# Calculated distance to the site's neighbours and change in volume per atom of point defects in crystals that contain scandium

For 9 point defects in crystals that contain scandium, the distance to the site's neighbours and change in volume per atom given below were calculated at the PET-OMat-S level using UPET 0.3.1.

| crystal | crystal structure | defect | mean distance to neighbours (Å) | change in volume (%) |
|---|---|---|---|---|
| LaScO3 | Pnma | 25% Ti | 2.063 | -1.755 |
| ScAlIn3N5 | R3m | C-doped, cell of 30 atoms | 2.122 | 0.659 |
| ScTaO4 | Pc | 6.25% N | 2.195 | -0.103 |
| Sc2O3 | C2/m | F-doped, cell of 30 atoms | 2.249 | 0.203 |
| ScN | I4/mmm | C-doped, −1% biaxial strain in the (001) plane, cell of 32 atoms | 2.249 | 0.371 |
| ScIn3N4 | Pm-3m | 6.25% C | 2.324 | 0.569 |
| Sc4Ir7Si6 | Im-3m | Al-doped, cell of 34 atoms | 2.597 | 0.417 |
| ScAgGe | P-62m | Si-doped, cell of 27 atoms | 2.781 | -0.457 |
| Sc6NiTe2 | P-62m | Br-doped, cell of 27 atoms | 3.032 | -0.694 |

In terms of change in volume per atom, C-doped ScAlIn3N5 (0.659 %) and LaScO3 with 25% Ti (-1.755 %) mark the two ends of the range. Within this set, the change in volume per atom shows no consistent dependence on the distance to the site's neighbours. Of the crystals listed, 3 contain nitrogen. Their mean change in volume per atom is 0.533 %, while that of the others is -0.398 %.